## Calculated electron affinity, ionisation energy and band gap: films with (010) faces

For each of 8 films with (010) faces, the table gives electron affinity, ionisation energy and band gap. These are HSE06@PBE results obtained with GPAW. Geometry relaxation was done separately, with PBEsol.

```
crystal           crystal structure                    film  electron affinity (eV)  ionisation energy (eV)  band gap (eV)
Na2Zn2S3(010)                P2_1/c                  10.6 Å                    2.32                    5.78            3.5
Mg3ZnO4(010)                   C2/m                   6.0 Å                    2.94                    6.16            3.2
Ge2SnC3(010)                   Imm2        15.0 Å, H-capped                    2.31                    4.75            2.4
Al3Ga2InAs6(010)                 Cm                   6.1 Å                    4.75                    5.58            0.8
NaLiAl2O4(010)                 C2/m                   7.1 Å                    1.84                    6.61            4.8
Al3GaS6(010)                     Cm                   5.4 Å                    3.77                    6.63            2.9
Ga3SbAs2(010)                    Cc                  10.7 Å                    3.65                    5.03            1.4
Al2GaP3(010)                      –  12 Å, P at the surface                    4.06                    6.02            2.0
```

The largest band gap belongs to NaLiAl2O4(010), at 4.8 eV. The smallest belongs to Al3Ga2InAs6(010), at 0.8 eV. Crystals with a larger band gap mostly have a smaller electron affinity. One exception: Mg3ZnO4(010), with band gap 3.2 eV, has an electron affinity of 2.94 eV, while Ge2SnC3(010), with band gap 2.4 eV, has 2.31 eV. So Mg3ZnO4(010) has the larger band gap but its electron affinity is larger.